Band gap, density and volume per atom of crystals of three elements

We report the band gap, density and volume per atom of 18 crystals of three elements, calculated at the LAK level with VASP 6.6.1. The mean atomic mass is set by the formula, not by the calculations.

| crystal | structure | band gap (eV) | mean atomic mass (u) | density (g/cm³) | volume per atom (Å³) |
|---|---|---|---|---|---|
| HfSi3O8 | C2/m | 4.3 | 32.6 | 6.0 | 8.94 |
| V2WC3 | P-62c | 0.0 | 53.6 | 9.0 | 9.86 |
| ScGaN2 | P4/mmm | 0.1 | 35.7 | 5.5 | 10.82 |
| TaNb2N3 | I4/mmm | 0.0 | 68.1 | 10.2 | 11.10 |
| MgCuN | half-Heusler | 0.0 | 34.0 | 5.0 | 11.31 |
| NbPO5 | C2/c | 3.4 | 29.1 | 3.8 | 12.64 |
| Ni2WMo | Pmm2 | 0.0 | 99.3 | 12.2 | 13.48 |
| SrSb2O6 | P-31m | 3.7 | 47.5 | 5.4 | 14.66 |
| NbAl10W | P312 | 0.0 | 45.5 | 4.8 | 15.64 |
| Rb2CrF6 | Fm-3m | 0.0 | 37.4 | 3.8 | 16.37 |
| Cr2HgS4 | spinel | 0.7 | 61.8 | 5.0 | 20.42 |
| BaTiS3 | P3m1 | 0.9 | 56.3 | 3.8 | 24.57 |
| MgZnSe2 | P-4m2 | 2.7 | 61.9 | 4.1 | 25.15 |
| NaYSe2 | R-3m | 2.5 | 67.5 | 4.3 | 26.13 |
| Si3Ge5Pb2 | Imm2 | 0.0 | 86.2 | 5.5 | 26.22 |
| SrAl2In2 | Imm2 | 0.0 | 74.2 | 4.7 | 26.24 |
| Sr2SeS | P4/mmm | 3.0 | 71.6 | 4.0 | 29.87 |
| AlInBi2 | P-4m2 | 0.0 | 139.9 | 6.2 | 37.77 |

The volume per atom ranges from 8.94 Å³ for HfSi3O8 to 37.77 Å³ for AlInBi2. The volume per atom and the mean atomic mass broadly rise together: where the volume per atom is larger, the mean atomic mass is mostly higher. Rb2CrF6 and TaNb2N3 go against this trend: Rb2CrF6 has the larger volume per atom of the two (16.37 Å³ against 11.10 Å³), yet its mean atomic mass is lower (37.4 u against 68.1 u). For the 3 crystals that contain selenium, the volume per atom averages 27.05 Å³. The other crystals average 17.34 Å³.